Calculated density of states near the Fermi level, basal-plane Drude plasma energy, electron mean free path at 300 K and electron–phonon coupling constant for crystals that contain rhodium

The table below lists density of states near the Fermi level, basal-plane Drude plasma energy, electron mean free path at 300 K and electron–phonon coupling constant for 16 crystals that contain rhodium, calculated with PBEsol in the unnamed plane-wave code.

| crystal | structure | DOS within 0.2 eV of the Fermi level (states/eV per atom) | basal-plane Drude plasma energy (eV) | electron mean free path at 300 K (nm) | electron–phonon coupling λ |
|---|---|---|---|---|---|
| LaRh2Ge2 | I4/mmm | 0.5 | 3.187 | 7 | 0.38 |
| Hf2Al3Rh | R-3m | 0.8 | 3.406 | 4 | 0.42 |
| YRh2Si2 | I4/mmm | 0.4 | 3.671 | 10 | 0.29 |
| RhO2 | rutile | 0.6 | 3.900 | 12 | 0.17 |
| LaRhGe3 | I4mm | 0.3 | 3.905 | 9 | 0.34 |
| Al3Rh2Ru | P4/mmm | 0.3 | 5.022 | 36 | 0.14 |
| LaGa3Rh | I4mm | 0.6 | 5.318 | 4 | 0.73 |
| NbRh | NiAs type | 0.8 | 5.400 | 3 | 0.95 |
| Ag2RhIr | P3m1 | 0.9 | 6.149 | 8 | 0.31 |
| Al3Ni2Rh | P-3m1 | 0.6 | 6.152 | 12 | 0.41 |
| CuRh | P3m1 | 1.0 | 6.156 | 7 | 0.31 |
| NiRhRu2 | P3m1 | 1.2 | 6.707 | 5 | 0.45 |
| AlRh | P3m1 | 0.7 | 6.793 | 7 | 0.37 |
| Rh3Mo | P-6m2 | 1.1 | 6.895 | 5 | 0.49 |
| TaRhRu2 | P4/mmm | 0.9 | 7.080 | 7 | 0.53 |
| PtRhIr2 | I4/mmm | 1.3 | 8.728 | 6 | 0.43 |

The basal-plane Drude plasma energy ranges from 3.187 eV for LaRh2Ge2 to 8.728 eV for PtRhIr2. As a tendency, the crystals whose density of states near the Fermi level is higher also show a higher basal-plane Drude plasma energy. An exception is found in Hf2Al3Rh and Al3Rh2Ru: the density of states near the Fermi level of Hf2Al3Rh is higher (0.8 states/eV per atom against 0.3 states/eV per atom), but its basal-plane Drude plasma energy of 3.406 eV is lower than the 5.022 eV of Al3Rh2Ru. A mean basal-plane Drude plasma energy of 4.137 eV is found for the 3 crystals that contain lanthanum, and one of 5.851 eV for the others.